Crystals of four elements: longitudinal speed of sound, Poisson's ratio and transverse speed of sound

The values in the table are computed ones: the longitudinal speed of sound, Poisson's ratio and transverse speed of sound of 9 crystals of four elements, from rigid-ion Morse runs in LAMMPS. Unlike the other columns, the mean atomic mass needs no calculation. It follows from the formula.

<table>
<tr><th>crystal</th><th>longitudinal speed of sound (km/s)</th><th>Poisson's ratio</th><th>transverse speed of sound (km/s)</th><th>mean atomic mass (u)</th></tr>
<tr><td>BaMgMnO3 (Imm2)</td><td>5.474</td><td>0.296</td><td>2.9</td><td>44.09</td></tr>
<tr><td>SiGeSn2O8 (P-4m2)</td><td>6.735</td><td>0.394</td><td>2.8</td><td>38.84</td></tr>
<tr><td>Mg4SiGeO8 (P3m1)</td><td>7.094</td><td>0.304</td><td>3.8</td><td>23.28</td></tr>
<tr><td>Sr2ZrSnO6 (Amm2)</td><td>7.215</td><td>0.257</td><td>4.1</td><td>48.12</td></tr>
<tr><td>Sr2ZrSnO6 (P4mm)</td><td>7.217</td><td>0.257</td><td>4.1</td><td>48.12</td></tr>
<tr><td>MgTi2NiO6 (R3)</td><td>7.986</td><td>0.294</td><td>4.3</td><td>27.47</td></tr>
<tr><td>Ti2GeSnO8 (Immm)</td><td>8.655</td><td>0.263</td><td>4.9</td><td>34.59</td></tr>
<tr><td>Ca2SiGeO6 (Fm-3m)</td><td>9.099</td><td>0.281</td><td>5.0</td><td>27.69</td></tr>
<tr><td>TiSi2GeO8 (Pm)</td><td>9.961</td><td>0.294</td><td>5.4</td><td>25.39</td></tr>
</table>

Sorted from the highest transverse speed of sound to the lowest transverse speed of sound, the list starts with TiSi2GeO8 at 5.4 km/s and ends with SiGeSn2O8 at 2.8 km/s. The transverse speed of sound and the longitudinal speed of sound broadly move together here. Where the transverse speed of sound is higher, the longitudinal speed of sound is mostly higher too. The tendency does not hold for BaMgMnO3 and SiGeSn2O8. The transverse speed of sound of BaMgMnO3 is higher, 2.9 km/s compared with 2.8 km/s, but its longitudinal speed of sound, 5.474 km/s, is lower than that of SiGeSn2O8, 6.735 km/s. Averaged over the 3 crystals that contain titanium, the transverse speed of sound is 4.9 km/s. For the remaining crystals the average is 3.8 km/s.